AM05 calculations in Quantum ESPRESSO 7.5 supplied the effective electron mass and band gap of the 14 crystals that contain nitrogen in the following table. No relaxation was performed at this stage. The structures had already been relaxed with PBEsol.

```
crystal    structure  electron mass (mₑ)  band gap (eV)
LiH2N            I-4                0.56            3.4
NaLiN2O6         R-3                3.06            3.0
ScAl2GaN4      P-42m                0.30            2.9
YSc2Al3N6         Cm                0.29            2.6
P3N5            Imm2                0.81            2.5
AsP2N5            Cm                0.81            2.4
Al2GaInN4      P-42m                0.20            1.9
YAl2GaN4       P-42m                0.23            1.8
Sc2AlInN4      P-4m2                0.31            1.7
Sc2InN3         P3m1                0.28            1.7
ScGaInN3          Pc                0.22            1.3
ScGaInN3          Pm                0.21            1.1
Al2GaInN4     P4/mmm                0.26            1.0
Ga2InN3         P3m1                0.08            0.5
```

- NaLiN2O6 shows the largest effective electron mass in the table (3.06 mₑ), Ga2InN3 the smallest (0.08 mₑ).
- On the whole, the band gap is larger where the effective electron mass is larger.
- The tendency fails for Al2GaInN4 (P4/mmm) relative to Al2GaInN4 (P-42m): the effective electron mass is larger for Al2GaInN4 (P4/mmm) (0.26 mₑ, as against 0.20 mₑ), whereas the band gap is smaller (1.0 eV, as against 1.9 eV).
- For the 7 crystals that contain gallium, the mean effective electron mass comes to 0.21 mₑ. The remaining crystals average 0.87 mₑ.